Here we collect 8 crystals of space group P4/mmm that contain silicon together with their lattice parameter a, elastic constant C33 and longitudinal speed of sound. Every value was calculated with MACE-MPA-0, using MACE.

| crystal | a (Å) | C33 (GPa) | longitudinal speed of sound (km/s) |
|---|---|---|---|
| Co2PdRuSi8 | 3.741 | 198.4 | 6.402 |
| Co2PtRuSi8 | 3.798 | 199.2 | 5.835 |
| Co2NiRuSi8 | 3.804 | 205.8 | 6.807 |
| TiCo2PdSi8 | 3.671 | 211.1 | 6.635 |
| ZrHfSiGe | 3.817 | 272.2 | 4.894 |
| La2NiSiO6 | 3.840 | 321.0 | 7.017 |
| HfMoSi4 | 3.255 | 381.5 | 6.854 |
| NbWSi4 | 3.247 | 551.4 | 7.715 |

- The longitudinal speed of sound ranges from 4.894 km/s for ZrHfSiGe up to 7.715 km/s for NbWSi4.
- As a rule of thumb, a higher elastic constant C33 goes with a higher longitudinal speed of sound in this table, with some exceptions.
- ZrHfSiGe and Co2PdRuSi8 go against this. Although ZrHfSiGe has the higher elastic constant C33 of the two (272.2 GPa and 198.4 GPa), its longitudinal speed of sound of 4.894 km/s is lower than the 6.402 km/s of Co2PdRuSi8.
- A clear trend appears in Co2NiRuSi8 6.807 km/s, Co2PdRuSi8 6.402 km/s, Co2PtRuSi8 5.835 km/s: as one element moves down its group, the longitudinal speed of sound goes down at each step.

It should be remembered that not all of these crystals are known to be makeable. Calculations of this kind cannot settle that, and some exist only on paper.